Values of effective hole mass, effective electron mass and band gap for 11 crystals of three elements. They were calculated in VASP with LAK. Structures were relaxed with r2SCAN+D3(BJ) before these calculations. Mean atomic mass comes from the formula alone, not from the calculations.

```
crystal           hole mass (mₑ)  electron mass (mₑ)  band gap (eV)  mean atomic mass (u)
GaInSe2 (R3m)                0.3                 0.2           1.25                 85.62
ZrSn3Se8 (P-3m1)             0.4                 0.5           0.68                 89.93
Sn2Se3S (P2_1/m)             0.5                 0.4           1.27                 84.40
ZnSn3O4 (Pmm2)               0.5                 0.5           0.57                 60.69
Sn3Se4S2 (P3m1)              0.7                 0.4           1.21                 81.79
Hf2TiS6 (C2/m)               0.7                 0.8           0.90                 66.36
GaInS3 (Cmc2_1)              0.8                 0.3           2.74                 56.14
SnSeS (P6_3mc)               0.9                 0.4           1.33                 76.58
ScAlCl6 (R3)                 2.0                 2.3           4.43                 35.58
CaPbF4 (P4/nmm)              2.4                 0.7           4.54                 53.88
SrPbF4 (P4/nmm)              2.7                 0.6           4.62                 61.80
```

Band gap and effective hole mass tend to rise together. Where the band gap is larger, the effective hole mass is mostly larger. Compare GaInSe2 with ZnSn3O4. GaInSe2 has the larger band gap (1.25 eV against 0.57 eV), but its effective hole mass is smaller (0.3 mₑ against 0.5 mₑ). The mean band gap is 1.01 eV over the 5 crystals that contain tin. Over the others it is 3.08 eV. For band gap, the top value is 4.62 eV, for SrPbF4. The bottom value is 0.57 eV, for ZnSn3O4.